# Calculated maximum zone-centre phonon frequency without LO shift and volume per atom of crystals of three elements

For 13 crystals of three elements we collect here the maximum zone-centre phonon frequency without LO shift and volume per atom, obtained from calculations with r2SCAN in the unnamed code.

```
crystal          structure  max. phonon at Γ, no LO shift (cm⁻¹)  volume per atom (Å³)
CoSO4                 Cmcm                               1217.60                  11.1
ScInO3                 R3c                                637.42                  12.2
InAlN2               P-6m2                                682.67                  12.6
CsTaO3    cubic perovskite                                431.19                  13.9
Zr3N2O3               Cmcm                                708.15                  14.3
Nb5Co4W             P4/mmm                                255.07                  14.6
BaZnF4              Cmc2_1                                485.17                  14.8
TiAl2Cu               P3m1                                331.89                  15.0
MgHg3O4               P3m1                                598.70                  15.9
Ti2TaAl5            P4/mmm                                342.16                  15.9
LiZnGe              P6_3mc                                294.97                  16.2
Al2AsP                P3m1                                462.35                  21.7
Hg5Te4Se               R3m                                158.02                  34.3
```

- In this set, no crystal exceeds Hg5Te4Se in volume per atom (34.3 Å³), and none falls below CoSO4 (11.1 Å³).
- The volume per atom and the maximum zone-centre phonon frequency without LO shift broadly run against each other: where the volume per atom is larger, the maximum zone-centre phonon frequency without LO shift is usually lower.
- The tendency breaks down for Al2AsP and Nb5Co4W: Al2AsP has the larger volume per atom of the two (21.7 Å³ against 14.6 Å³), yet its maximum zone-centre phonon frequency without LO shift (462.35 cm⁻¹) is higher than that of Nb5Co4W (255.07 cm⁻¹).
- A further exception involves MgHg3O4 and CsTaO3: MgHg3O4 has the larger volume per atom (15.9 Å³ against 13.9 Å³), yet its maximum zone-centre phonon frequency without LO shift is higher than that of CsTaO3 (598.70 cm⁻¹ against 431.19 cm⁻¹).